Table: band gap and volume per atom for crystals of space group R-3m

This table holds the band gap and volume per atom for 16 crystals of space group R-3m. None of it is measured: the numbers were computed with r2SCAN+D4, using VASP. Keep in mind that the mean atomic mass is fixed by the formula and is not an output of the calculations.

\begin{tabular}{lrrr}
\hline
crystal & band gap (eV) & mean atomic mass (u) & volume per atom (Å³) \\
\hline
B6P & 2.69 & 13.7 & 8.647 \\
NaHF2 & 7.88 & 15.5 & 11.407 \\
Zn2Al3GaO8 & 4.38 & 29.2 & 9.590 \\
Al2AsP & 0.00 & 40.0 & 16.884 \\
Zn2GaIn3O8 & 2.07 & 48.1 & 12.087 \\
GaP & 1.01 & 50.3 & 20.064 \\
Ca2PI & 1.95 & 59.5 & 29.461 \\
InAgO2 & 0.73 & 63.7 & 14.675 \\
As & 0.00 & 74.9 & 21.788 \\
Sb2Se3 & 0.20 & 96.1 & 27.256 \\
Bi2S3 & 1.05 & 102.8 & 26.314 \\
AgInTe2 & 0.00 & 119.5 & 26.811 \\
Bi2Se3 & 0.66 & 131.0 & 29.199 \\
Bi2Te3 & 0.74 & 160.2 & 35.287 \\
BiTe & 0.00 & 168.3 & 32.696 \\
Bi & 0.00 & 209.0 & 35.763 \\
\hline
\end{tabular}

The mean atomic mass and the band gap mostly move in opposite directions here, with a few crystals out of step. For Bi2S3 and Al2AsP the rule breaks down. The mean atomic mass is 102.8 u for Bi2S3 and 40.0 u for Al2AsP, while the band gap is 1.05 eV for Bi2S3 and 0.00 eV for Al2AsP, so the band gap of Bi2S3 is larger. Do not expect a clean trend down the group here: in Bi2S3 1.05 eV, Bi2Se3 0.66 eV, Bi2Te3 0.74 eV the band gap neither rises nor falls throughout.